Using PBEsol in FLEUR, we computed the density of states near the Fermi level, degree of spin polarisation near the Fermi level and Fermi velocity of 9 crystals that contain iron. The table summarizes these results. The mean atomic mass follows from the composition. It is not an output of the calculations.

```
crystal	DOS within 0.2 eV of the Fermi level (states/eV per atom)	mean atomic mass (u)	degree of spin polarisation (%)	mean Fermi velocity (×10⁵ m/s)
FeRu (R-3m)	1.290	78	1	3.79
MnFeCoNi (Pmm2)	1.200	57	32	2.28
MnFeNiPt (P4mm)	0.757	91	35	3.54
NbFe3 (Cu3Au type)	1.064	65	38	3.52
MnFeNi2 (Pmmm)	1.252	57	41	2.26
FeCo (Cmme)	1.120	57	57	2.75
FeSi (rock salt)	1.397	42	60	2.51
VFe (CsCl type)	1.334	53	62	2.82
FeCoNi2 (F-43m)	1.091	58	66	2.29
```

At 1.397 states/eV per atom, FeSi shows the highest density of states near the Fermi level of the set. MnFeNiPt shows the lowest, with 0.757 states/eV per atom. In most cases, the crystals with a higher density of states near the Fermi level have a lower mean atomic mass. An exception appears for FeRu and FeCo. Their densities of states near the Fermi level are 1.290 states/eV per atom and 1.120 states/eV per atom, so the density of states near the Fermi level of FeRu is higher. Their mean atomic masses are 78 u and 57 u, so the mean atomic mass of FeRu is higher.